## Table of c-axis product of resistivity and mean free path, volume per atom, density and lattice parameter c for crystals of space group R-3m

VASP 6.6.1 calculations with LDA supplied the c-axis product of resistivity and mean free path, volume per atom, density and lattice parameter c of the 9 crystals of space group R-3m tabulated below.

```
crystal  c-axis product of resistivity and mean free path (×10⁻¹⁶ Ω m²)  volume per atom (Å³)  density (g/cm³)  c (Å)
TiVC2                                                             9.958                  9.09              5.6  14.49
NiCu                                                             10.842                 10.42              9.7  12.08
HfTiC2                                                           23.122                 10.88              9.6  15.30
NiIr                                                              3.854                 12.26             17.0  12.26
AlCu                                                              9.917                 12.95              5.8  12.06
CuPt                                                             14.593                 13.15             16.3  12.63
IrRu                                                              4.285                 13.54             18.0  13.10
RhIr                                                              3.777                 13.60             18.0  13.14
PtIr                                                              3.832                 14.40             22.3  13.28
```

HfTiC2 shows the largest c-axis product of resistivity and mean free path in the table (23.122 ×10⁻¹⁶ Ω m²), while RhIr shows the smallest (3.777 ×10⁻¹⁶ Ω m²). The c-axis product of resistivity and mean free path and the density mostly move in opposite directions in this table. Against the trend, CuPt combines a larger c-axis product of resistivity and mean free path than AlCu (14.593 ×10⁻¹⁶ Ω m² versus 9.917 ×10⁻¹⁶ Ω m²) with a higher density (16.3 g/cm³ versus 5.8 g/cm³). A further exception is HfTiC2: its c-axis product of resistivity and mean free path of 23.122 ×10⁻¹⁶ Ω m² is larger than the 9.958 ×10⁻¹⁶ Ω m² of TiVC2, yet its density of 9.6 g/cm³ is higher than that of TiVC2 (5.6 g/cm³). Split by whether they contain iridium, the crystals give mean c-axis products of resistivity and mean free path of 3.937 ×10⁻¹⁶ Ω m² for the 4 that do and 13.686 ×10⁻¹⁶ Ω m² for the others.